# Properties of crystals with the fcc structure: density of states near the Fermi level, volume per atom and density of states at the Fermi level

In the following table, 10 crystals with the fcc structure are compared by their density of states near the Fermi level, volume per atom and density of states at the Fermi level, as calculated with PBE in VASP.

\begin{tabular}{lrrr}
\hline
crystal & DOS within 0.2 eV of the Fermi level (states/eV per atom) & volume per atom (Å³) & DOS at the Fermi level (states/eV per atom) \\
\hline
Al & 0.4 & 16.5 & 0.42 \\
Pd & 2.2 & 15.3 & 2.58 \\
Fe & 1.5 & 10.5 & 1.42 \\
Mn & 1.5 & 10.7 & 1.53 \\
Sb & 0.7 & 27.5 & 0.72 \\
Co & 1.2 & 10.9 & 1.24 \\
Sn & 0.5 & 28.0 & 0.56 \\
Mo & 1.3 & 16.1 & 1.28 \\
Pb & 0.5 & 32.0 & 0.53 \\
Ru & 1.1 & 13.8 & 1.11 \\
\hline
\end{tabular}

Among these crystals, Pb shows the largest volume per atom (32.0 Å³), while Fe shows the smallest (10.5 Å³). There is a general tendency for the density of states near the Fermi level to be lower when the volume per atom is larger. Against this tendency, the density of states near the Fermi level of Pd is higher than that of Co, 2.2 states/eV per atom as opposed to 1.2 states/eV per atom, even though Pd has the larger volume per atom of the two (15.3 Å³ as opposed to 10.9 Å³).